Table of lattice parameter b, density and lattice parameter c for crystals of space group Pm that contain boron

This table holds calculated lattice parameter b, density and lattice parameter c for 8 crystals of space group Pm that contain boron. The calculations used WC and were run in SIESTA.

| crystal | b (Å) | density (g/cm³) | c (Å) |
|---|---|---|---|
| VCrB7C | 2.833 | 4.32 | 5.4685 |
| Fe3CoB4 | 2.974 | 7.19 | 5.3056 |
| CoNi3B4 | 2.974 | 7.33 | 5.4107 |
| Mn3CoB4 | 3.007 | 6.87 | 5.3105 |
| CoPd3B4 | 3.108 | 9.01 | 5.9627 |
| CoPt3B4 | 3.164 | 13.48 | 7.2964 |
| AlGa2BP2N2 | 3.344 | 4.07 | 5.8386 |
| AlBSbAs | 3.846 | 4.63 | 6.8734 |

Of the crystals in the table, AlBSbAs has the largest lattice parameter b, at 3.846 Å, and VCrB7C has the smallest lattice parameter b, at 2.833 Å. Crystals with a larger lattice parameter c mostly have a larger lattice parameter b as well. VCrB7C does not follow this: its lattice parameter c is larger than that of Mn3CoB4 (5.4685 Å against 5.3105 Å), yet its lattice parameter b is smaller (2.833 Å against 3.007 Å). Along CoNi3B4 2.974 Å, CoPd3B4 3.108 Å, CoPt3B4 3.164 Å, where one element moves down its group, the lattice parameter b rises step by step. For the crystals that contain cobalt, 5 in all, the mean lattice parameter b comes to 3.045 Å, against 3.341 Å for the remaining ones.